# Maximum zone-centre phonon frequency without LO shift, lattice parameter b and Poisson's ratio of crystals of space group P2/m: calculated values

The maximum zone-centre phonon frequency without LO shift, lattice parameter b and Poisson's ratio of 11 crystals of space group P2/m are given below. These values come from calculations with rVV10 in the unnamed plane-wave code.

| crystal | max. phonon at Γ, no LO shift (cm⁻¹) | b (Å) | Poisson's ratio |
|---|---|---|---|
| BiSbTe3 | 146.0 | 4.44 | 0.2580 |
| PtSnS4 | 316.0 | 3.69 | 0.2484 |
| HfPtSe4 | 209.3 | 3.81 | 0.2821 |
| As4Te4SeS | 208.6 | 4.02 | 0.2527 |
| GePbI2Br2 | 150.5 | 4.32 | 0.2956 |
| ZrPdS4 | 320.6 | 3.67 | 0.2849 |
| ZrSnS4 | 310.0 | 3.71 | 0.2766 |
| TiPdS4 | 317.7 | 3.53 | 0.2826 |
| Sb4Te4SeS | 171.2 | 4.27 | 0.2587 |
| PtWTe4 | 175.1 | 3.85 | 0.2925 |
| Bi4Te4SeS | 167.5 | 4.36 | 0.2618 |

- Of all the crystals, GePbI2Br2 has the highest Poisson's ratio, with 0.2956. At the other end stands PtSnS4, with 0.2484.
- We look for a trend between the lattice parameter b and the Poisson's ratio. This table shows none.
- Take As4Te4SeS 0.2527, Sb4Te4SeS 0.2587, Bi4Te4SeS 0.2618. From one member to the next, a single element is replaced by the one below it in its group. Each step increases the Poisson's ratio.
- Some crystals here contain sulfur, namely 7 of them. Their Poisson's ratio averages 0.2665. The rest average 0.2821.